For 13 crystals of space group P3m1 that contain sulfur I ran LDA calculations in GPAW. The table gives the resulting density, lattice parameter a and density of states near the Fermi level.

```
crystal	density (g/cm³)	a (Å)	DOS within 0.2 eV of the Fermi level (states/eV per atom)
Re2Se3S	9.878	3.13	0.67
NbWSe2S2	7.372	3.26	0.46
Re2TeSeS2	9.451	3.23	0.82
TaSn2Se3S3	6.388	3.59	0.24
ZnCu3S4	4.720	3.60	0.60
ReMoSe2S2	7.856	3.15	0.45
Ge2Se3S	5.527	3.51	0.24
TaWSe2S2	8.632	3.26	0.43
NbMoSe2S2	6.094	3.26	0.46
TaMoSe2S2	7.364	3.26	0.44
NbVTeS3	5.423	3.29	0.86
InAuS2	6.649	4.08	0.19
NbReTeS3	7.589	3.25	0.58
```

The lattice parameter a is largest for InAuS2, with 4.08 Å, and smallest for Re2Se3S, with 3.13 Å. The density and the lattice parameter a tend to move in opposite directions here. One exception: InAuS2 has a higher density than NbVTeS3, 6.649 g/cm³ against 5.423 g/cm³, but its lattice parameter a is larger, 4.08 Å against 3.29 Å. Mean lattice parameter a: 3.19 Å for the 4 crystals that contain rhenium, 3.46 Å for the rest.